# Computed mean nearest-neighbour distance, density and band gap of crystals that contain selenium

For 6 crystals that contain selenium, the mean nearest-neighbour distance, density and band gap were computed with GPAW 26.7.0 using PBE. The values are collected in the table below. Strictly speaking, the mean atomic mass is not an outcome of the calculations but a consequence of the composition given by the formula.

| crystal | mean nearest-neighbour distance (Å) | mean atomic mass (u) | density (g/cm³) | band gap (eV) |
|---|---|---|---|---|
| Nb2Se5 (I4/mmm) | 2.453 | 83.0 | 3.437 | 0.0 |
| Ga2Tl2SeS3 (Pm) | 2.501 | 90.4 | 5.940 | 1.0 |
| Mg6Se5S (P3m1) | 2.556 | 47.7 | 3.024 | 2.7 |
| Mg4Te3Se (Cm) | 2.709 | 69.9 | 3.586 | 2.0 |
| In4Se2SCl (Cm) | 2.788 | 85.6 | 4.878 | 0.0 |
| CdSnTeSe (P3m1) | 2.805 | 109.4 | 5.244 | 0.0 |

The table shows a general tendency for the mean atomic mass to decrease with increasing band gap, even if individual crystals depart from it. A comparison of Ga2Tl2SeS3 with Nb2Se5 runs the other way. With 1.0 eV against 0.0 eV, the band gap of Ga2Tl2SeS3 is larger, while its mean atomic mass, 90.4 u against 83.0 u, is higher.

In general, the band gaps from PBE come out smaller than measured values. Calculated with PBE, volumes are usually slightly above the measured values and densities slightly below them.